This table holds the minimum direct gap, ionisation energy and surface energy of 8 films with (111) faces. All values were computed in VASP at the PBE level.

```
crystal        crystal structure    film  minimum direct gap (eV)  ionisation energy (eV)  surface energy (J/m²)
K2PtCl6(111)               Fm-3m   5.8 Å                      2.1                   6.714                    0.1
BaF2(111)               fluorite  18.0 Å                      6.1                   7.212                    0.3
Cs2SnI6(111)               Fm-3m  13.9 Å                      0.5                   5.719                    0.0
Rb2TeCl6(111)              Fm-3m  12.2 Å                      2.8                   6.228                    0.0
Tl2SnCl6(111)              Fm-3m  11.9 Å                      2.6                   7.357                    0.0
TeS3(111)                  Im-3m   9.6 Å                      0.4                   5.561                   -0.2
SrF2(111)               fluorite  13.5 Å                      6.4                   7.655                    0.3
Li2O(111)           antifluorite   8.0 Å                      2.9                   3.933                    0.5
```

Crystals with a larger minimum direct gap mostly have a higher surface energy as well, though not in every case. Compare Rb2TeCl6(111) and K2PtCl6(111): the minimum direct gap is 2.8 eV for Rb2TeCl6(111) and 2.1 eV for K2PtCl6(111), while the surface energy is 0.0 J/m² and 0.1 J/m². So here the larger minimum direct gap goes with the lower surface energy.